### Data set on tellurium vacancies, with maximum shift of a host atom, outward shift of the neighbours, gap between filled and empty levels and defect formation energy

The values below were calculated, not measured. They cover maximum shift of a host atom, outward shift of the neighbours, gap between filled and empty levels and defect formation energy for 16 tellurium vacancies and were obtained with r2SCAN+rVV10 in the unnamed code.

```
crystal        crystal structure                                       defect  max. shift of a host atom (Å)  mean outward shift of neighbours (Å)  gap between filled and empty levels (eV)  defect formation energy (eV)
Pb4TeSe3                   Pm-3m                 Te vacancy, cell of 31 atoms                          0.166                                  -0.2                                     0.000                           1.9
Ge2SnSb6Te9S3                 Cm   Te vacancy (site 6 of 6), cell of 41 atoms                          0.579                                  -0.3                                     0.000                           1.8
WMo3Te7S                      Cm   Te vacancy (site 3 of 7), cell of 23 atoms                          0.135                                  -0.1                                     0.042                           3.2
Mo4Te5S3                      Cm   Te vacancy (site 2 of 5), cell of 23 atoms                          0.084                                  -0.1                                     0.041                           2.8
Ge4TeSe2S                     Pm                 Te vacancy, cell of 31 atoms                          0.612                                  -0.5                                     0.705                           1.8
Mo4Te3Se3S2                 P3m1   Te vacancy (site 1 of 3), cell of 35 atoms                          0.075                                  -0.1                                     0.000                           2.0
SnPbTeS                      R3m                 Te vacancy, cell of 27 atoms                          0.661                                  -0.2                                     0.000                           2.1
ScGe2SbTe5                  P3m1  Te vacancy (next to 3 Sc), cell of 35 atoms                          0.227                                   0.1                                     0.000                           3.5
Ge4Sb2Te7                   R-3m   Te vacancy (site 2 of 4), cell of 51 atoms                          0.236                                  -0.2                                     0.000                           1.6
ZrPtTeS3                    P3m1                 Te vacancy, cell of 23 atoms                          0.138                                   0.0                                     0.081                           2.0
GeSb2Te2Se2                  R3m   Te vacancy (3-fold site), cell of 27 atoms                          0.183                                  -0.1                                     0.186                           1.5
Mo2Te3Se                    P3m1   Te vacancy (site 2 of 3), cell of 23 atoms                          0.057                                   0.0                                     0.000                           3.0
W3MoTe4Se4                    Pm   Te vacancy (site 2 of 4), cell of 23 atoms                          0.100                                  -0.1                                     0.000                           2.9
In4TeSeS2                   P3m1                 Te vacancy, cell of 31 atoms                          0.346                                  -0.3                                     0.642                           1.6
BiSb3Te5Se                   R3m   Te vacancy (site 3 of 5), cell of 29 atoms                          0.236                                  -0.2                                     0.296                           1.5
MoTe2                        R3m   Te vacancy (site 1 of 2), cell of 35 atoms                          0.160                                  -0.1                                     0.604                           2.4
```

Crystals that contain molybdenum, 6 in all, averaged 2.7 eV in defect formation energy, against 1.9 eV for the remaining ones. In most pairs of crystals, the one with the higher defect formation energy also had the larger outward shift of the neighbours. The comparison of the Te vacancy in Pb4TeSe3 with the Te vacancy in GeSb2Te2Se2 ran the other way. With 1.9 eV against 1.5 eV, the Te vacancy in Pb4TeSe3 had the higher defect formation energy, yet its outward shift of the neighbours of -0.2 Å was smaller than the -0.1 Å of the Te vacancy in GeSb2Te2Se2.